### Density of states near the Fermi level and mean nearest-neighbour distance for a set of crystals that contain tin

Calculations with vdW-DF-cx in SIESTA were carried out for 16 crystals that contain tin, and the resulting density of states near the Fermi level and mean nearest-neighbour distance are tabulated below. The mean atomic mass is included for reference. It is fixed by the formula and does not come from the calculations.

```
crystal             DOS within 0.2 eV of the Fermi level (states/eV per atom)  mean nearest-neighbour distance (Å)  mean atomic mass (u)
WSnTe4 (P-6m2)                                                           0.43                               2.9465                   135
Au5Sn (R32)                                                              0.27                               2.9124                   184
WSnSe2S2 (P-6m2)                                                         0.33                               2.6454                    87
Zr2Mo3Sn2C3 (P3m1)                                                       0.66                               2.2908                    74
NiCuSn8 (C222)                                                           0.41                               2.7344                   107
CoAuSn8 (C222)                                                           0.45                               2.7207                   121
CuPd2Sn (Pmm2)                                                           0.42                               2.7428                    99
In5Sn (R32)                                                              0.48                               3.3248                   115
VSnS4 (P2/m)                                                             0.44                               2.4155                    50
TiSnS4 (P2/m)                                                            0.19                               2.4803                    49
Ge2Sn (I-4m2)                                                            0.07                               2.5997                    88
SiSn (P3m1)                                                              0.16                               2.5445                    73
SnTe (Pnma)                                                              0.03                               2.9883                   123
Ge2Sn3C (I-4m2)                                                          0.16                               2.4870                    86
Mg2GeSnSe6 (R3)                                                          0.14                               2.6419                    71
SnTeS (P3m1)                                                             0.34                               2.7768                    93
```

No clear relation between the density of states near the Fermi level and the mean atomic mass can be seen in this table.